Table of ionisation energy, electron affinity and minimum direct gap for films that contain silicon

Each row holds one of 10 films that contain silicon. The columns give the ionisation energy, electron affinity and minimum direct gap, calculated with WC in GPAW 26.7.0. These calculations start from structures relaxed with PBE.

| crystal | crystal structure | film | ionisation energy (eV) | electron affinity (eV) | minimum direct gap (eV) |
|---|---|---|---|---|---|
| Si2GeN4(010) | P2_1/m | 7.5 Å | 5.859 | 4.9 | 0.93 |
| SiC(10-10) | P6_3mc | 8.1 Å, H-capped | 5.005 | 2.3 | 2.66 |
| Si2GeC(100) | Pmn2_1 | 6.9 Å | 4.811 | 4.5 | 0.74 |
| Mg3Si3Se2O7(001) | – | 7 Å, Se at the surface | 4.927 | 4.0 | 1.02 |
| Mg3Si3S2O7(001) | – | 7 Å, S at the surface | 6.011 | 4.3 | 1.71 |
| SnSiO4(100) | – | 9 Å, O at the surface | 7.245 | 5.6 | 1.66 |
| Si3N4(0001) | P6_3/m | 5.9 Å | 6.186 | 3.9 | 2.26 |
| MgSiO3(001) | – | 7 Å, O at the surface | 6.694 | 3.4 | 3.29 |
| SiO2(10-10) | R32 | 9.3 Å | 7.656 | 3.3 | 4.36 |
| SiGe4(100) | C2/m | 11.6 Å, H-capped | 4.492 | 3.7 | 0.97 |

As a rule, a larger minimum direct gap comes with a smaller electron affinity. The trend is clear but not strict. Mg3Si3S2O7(001) and SiGe4(100) form an exception. The minimum direct gap of Mg3Si3S2O7(001) is 1.71 eV, against 0.97 eV for SiGe4(100). The electron affinity of Mg3Si3S2O7(001) is 4.3 eV, which is larger than the 3.7 eV of SiGe4(100).

Another exception is the pair of SnSiO4(100) and Si2GeC(100). SnSiO4(100) has the larger minimum direct gap, with 1.66 eV against 0.74 eV. Yet the electron affinity of SnSiO4(100) is larger, with 5.6 eV against 4.5 eV. Among these crystals, the electron affinity is largest for SnSiO4(100) (5.6 eV). It is smallest for SiC(10-10) (2.3 eV).